## Volume per atom and density for crystals of space group P-3m1

For 10 crystals of space group P-3m1, volume per atom and density were calculated with PBE, using the unnamed code. Unlike the other columns, mean atomic mass needs no calculation beyond the formula.

| crystal | mean atomic mass (u) | volume per atom (Å³) | density (g/cm³) |
|---|---|---|---|
| NbMoTe4 | 116.54 | 28.16 | 6.87 |
| Sb2C3 | 55.91 | 14.27 | 6.51 |
| Si3N2 | 22.45 | 14.27 | 2.61 |
| Ga2SnTe2 | 102.67 | 33.48 | 5.09 |
| Pt3P2 | 129.44 | 16.19 | 13.28 |
| Co3Si2 | 46.59 | 11.61 | 6.66 |
| LiH | 3.97 | 8.11 | 0.81 |
| PdPt3S8 | 79.01 | 23.81 | 5.51 |
| BiS7 | 54.17 | 25.77 | 3.49 |
| Ga3P2 | 54.22 | 19.91 | 4.52 |

The density and the mean atomic mass tend to rise together: a higher density mostly comes with a higher mean atomic mass. Compare Co3Si2 and Ga2SnTe2: the density is higher for Co3Si2 (6.66 g/cm³, against 5.09 g/cm³), but the mean atomic mass is lower (46.59 u, against 102.67 u). Ga2SnTe2 has the heavier atoms, yet it is the less dense of the two. Its atoms take up more room, 33.48 Å³ per atom against 11.61 Å³ for Co3Si2, and this accounts for the difference.